**Table: minimum direct gap, density and mean nearest-neighbour distance of crystals of three elements**

For 12 crystals of three elements, the minimum direct gap, density and mean nearest-neighbour distance were calculated with PBEsol using VASP 6.6.1, and the results are collected in the table below. The mean atomic mass needs no calculation, since it follows from the formula alone.

<table>
<tr><th>crystal</th><th>structure</th><th>minimum direct gap (eV)</th><th>density (g/cm³)</th><th>mean nearest-neighbour distance (Å)</th><th>mean atomic mass (u)</th></tr>
<tr><td>MnHO2</td><td>P2_1/c</td><td>0.87</td><td>4.5</td><td>1.3639</td><td>22.0</td></tr>
<tr><td>Li3NbO4</td><td>I-43m</td><td>3.95</td><td>4.0</td><td>1.9738</td><td>22.2</td></tr>
<tr><td>Ti3N2O3</td><td>Cmcm</td><td>1.57</td><td>4.0</td><td>1.9535</td><td>27.5</td></tr>
<tr><td>Mg3CdF8</td><td>Pmmm</td><td>5.02</td><td>3.8</td><td>2.0113</td><td>28.1</td></tr>
<tr><td>Mg3HgO4</td><td>Cm</td><td>0.60</td><td>5.3</td><td>1.9984</td><td>42.2</td></tr>
<tr><td>ZnSnO3</td><td>Pnma</td><td>1.25</td><td>7.0</td><td>2.0156</td><td>46.4</td></tr>
<tr><td>Mg4TeSe3</td><td>R3m</td><td>1.47</td><td>3.4</td><td>2.5932</td><td>57.7</td></tr>
<tr><td>PbSeO4</td><td>C2/c</td><td>3.40</td><td>6.2</td><td>1.8237</td><td>58.4</td></tr>
<tr><td>Ba4ClF7</td><td>Pm</td><td>6.06</td><td>5.0</td><td>2.5932</td><td>59.8</td></tr>
<tr><td>Ba2CdO3</td><td>C2/c</td><td>2.10</td><td>6.4</td><td>2.2973</td><td>72.5</td></tr>
<tr><td>BaTiSe3</td><td>P3m1</td><td>0.62</td><td>5.4</td><td>2.6939</td><td>84.4</td></tr>
<tr><td>SnPb4Te5</td><td>R-3m</td><td>0.47</td><td>8.0</td><td>3.1990</td><td>158.6</td></tr>
</table>

The mean nearest-neighbour distance and the mean atomic mass broadly move together. A crystal with a larger mean nearest-neighbour distance will usually have a higher mean atomic mass, though not always. Compare Mg3CdF8 with PbSeO4: Mg3CdF8 has the larger mean nearest-neighbour distance (2.0113 Å against 1.8237 Å) but the lower mean atomic mass (28.1 u against 58.4 u). The mean nearest-neighbour distance ranges from 1.3639 Å for MnHO2 to 3.1990 Å for SnPb4Te5.